## Density of states near the Fermi level and Fermi velocity of crystals of space group C2/m

I calculated the density of states near the Fermi level and Fermi velocity of 9 crystals of space group C2/m with PBE, using GPAW, and collected the results in the table below. All structures come from an earlier relaxation with PBEsol, and I used them as they were.

```
crystal,DOS within 0.2 eV of the Fermi level (states/eV per atom),mean Fermi velocity (×10⁵ m/s)
InSn,0.451,13.4
GaInSbAs,0.375,10.5
Cu2AgPt,0.363,7.2
ZnCuS2,0.330,5.7
AuSe,0.158,5.1
NiCu2Pt,0.604,4.6
FeAu3,0.672,4.2
CdPd2Pt,0.848,3.3
CoCuAu2,0.934,2.8
```

Of all the crystals here, InSn has the highest Fermi velocity (13.4 ×10⁵ m/s) and CoCuAu2 the lowest Fermi velocity (2.8 ×10⁵ m/s). The Fermi velocity and the density of states near the Fermi level tend to run against each other: where the Fermi velocity is higher, the density of states near the Fermi level is mostly lower. Compare InSn with AuSe. With 13.4 ×10⁵ m/s against 5.1 ×10⁵ m/s, InSn has a higher Fermi velocity, yet its density of states near the Fermi level of 0.451 states/eV per atom is higher than the 0.158 states/eV per atom of AuSe. I split the table into the 3 crystals that contain gold and the others. The mean Fermi velocity is 4.0 ×10⁵ m/s for the first group and 7.5 ×10⁵ m/s for the second.